# Computed mean nearest-neighbour distance and surface energy for films with (001) faces that contain arsenic

The values in this table come from PBEsol calculations in VASP and cover the mean nearest-neighbour distance and surface energy of 6 films with (001) faces that contain arsenic.

```
crystal	crystal structure	film	mean nearest-neighbour distance (Å)	surface energy (J/m²)
NaMgAs(001)	P4/nmm	14.2 Å	2.8245	0.29
SnAs(001)	rock salt	14.3 Å	2.7831	0.43
AlAs(001)	rock salt	13.1 Å	2.5820	0.54
Ga2AsP(001)	C2/m	13.4 Å	2.3818	0.96
PdPtAs4(001)	P2_1/c	12.0 Å	2.4367	1.12
ZrNi4As2(001)	P4_2/mnm	5.6 Å	2.3623	1.91
```

Ranking the crystals by mean nearest-neighbour distance and by surface energy gives broadly opposite orders, with a larger mean nearest-neighbour distance usually meaning a lower surface energy. PdPtAs4(001) departs from this tendency: its mean nearest-neighbour distance is larger than that of Ga2AsP(001) (2.4367 Å against 2.3818 Å), yet its surface energy is higher (1.12 J/m² against 0.96 J/m²).